## Palladium vacancies: defect formation energy, maximum shift of a host atom, density of states near the Fermi level and outward shift of the neighbours

For 13 palladium vacancies, defect formation energy, maximum shift of a host atom, density of states near the Fermi level and outward shift of the neighbours were calculated with PBEsol, using the unnamed code. The results are collected below.

```
crystal,crystal structure,defect,defect formation energy (eV),max. shift of a host atom (Å),DOS within 0.4 eV of the Fermi level (states/eV per atom),mean outward shift of neighbours (Å)
Pd5PtSi3,Amm2,"Pd vacancy (site 1 of 3), cell of 35 atoms",1.643,0.199,0.223,-0.07
Pd6Si2Ge,P3,"Pd vacancy (4-fold site), cell of 26 atoms",1.610,0.233,0.232,-0.08
PdPt3Si4,Pm,"Pd vacancy, cell of 31 atoms",1.817,0.223,0.251,-0.10
Ni2Pd3PtSi3,Amm2,"Pd vacancy (site 2 of 2), cell of 35 atoms",1.811,0.215,0.252,-0.02
Ni3Pd2PtSi3,Amm2,"Pd vacancy, cell of 35 atoms",1.809,0.140,0.264,-0.02
PdSi,Pnma,"Pd vacancy, cell of 31 atoms",0.941,0.194,0.267,-0.09
ThPd3,P6_3/mmc,"Pd vacancy (site 1 of 2), cell of 31 atoms",1.981,0.145,0.269,-0.02
PdGe,Pnma,"Pd vacancy, cell of 31 atoms",0.689,0.175,0.292,-0.07
TlPd3,I4/mmm,"Pd vacancy (site 1 of 3), cell of 31 atoms",1.080,0.093,0.437,-0.03
TiPd5Si,P4/mmm,"Pd vacancy (11-fold site), cell of 27 atoms",2.295,0.077,0.552,-0.04
PdPtW,Imm2,"Pd vacancy, −1.2% biaxial strain in the (001) plane, cell of 26 atoms",2.326,0.086,0.552,-0.03
Pd4Mo,R-3m,"Pd vacancy (next to 12 Pd), cell of 34 atoms",1.593,0.038,1.143,-0.03
NiPd,C2/m,"Pd vacancy (next to 10 Ni and 2 Pd), cell of 23 atoms",1.896,0.092,1.455,-0.05
```

No crystal in the table exceeds the density of states near the Fermi level of the Pd vacancy in NiPd, 1.455 states/eV per atom, and none falls below that of the Pd vacancy in Pd5PtSi3, 0.223 states/eV per atom. Crystals with larger maximum shifts of a host atom mostly have lower densities of states near the Fermi level. Compare the Pd vacancy in PdPt3Si4 and the Pd vacancy in Pd5PtSi3. With 0.223 Å, the maximum shift of a host atom of the Pd vacancy in PdPt3Si4 is larger than the 0.199 Å of the Pd vacancy in Pd5PtSi3, yet its density of states near the Fermi level, 0.251 states/eV per atom, is higher than 0.223 states/eV per atom. With maximum shifts of a host atom of 0.093 Å and 0.092 Å, the Pd vacancy in TlPd3 and the Pd vacancy in NiPd are close in maximum shift of a host atom. Their densities of states near the Fermi level, 0.437 states/eV per atom and 1.455 states/eV per atom, differ clearly. A mean density of states near the Fermi level of 0.292 states/eV per atom holds for the 7 crystals that contain silicon. The rest average 0.691 states/eV per atom.

Each defect is neutral. Its energy assumes that atoms are exchanged with the pure elements.